Crystals that contain nickel: net spin moment per atom and formation energy

For 7 crystals that contain nickel we ran PBE calculations in VASP. The table shows the resulting net spin moment per atom and formation energy.

\begin{tabular}{lrrr}
\hline
crystal & structure & net moment per atom (μB) & formation energy (eV/atom) \\
\hline
Sr2Ni6Au3 & R-3c & 0.24 & 0.018 \\
Mn20Ni3C6 & R3m & 0.29 & -0.034 \\
SrInNi5 & Pnma & 0.17 & -0.083 \\
Ba3Ni4Pb4 & I-43m & 0.16 & -0.185 \\
La12Ni6Pb & Im-3 & 0.00 & -0.315 \\
Al2Ni2Si & P6\_3/mmc & 0.00 & -0.343 \\
MgNi2P & Pnma & 0.00 & -0.574 \\
\hline
\end{tabular}

Crystals with a larger net spin moment per atom tend to have a higher formation energy as well, though not in every case. Not every pair follows this. For Mn20Ni3C6 the net spin moment per atom is 0.29 μB and the formation energy is −0.034 eV/atom. For Sr2Ni6Au3 they are 0.24 μB and 0.018 eV/atom. So the larger net spin moment per atom here comes with the lower formation energy.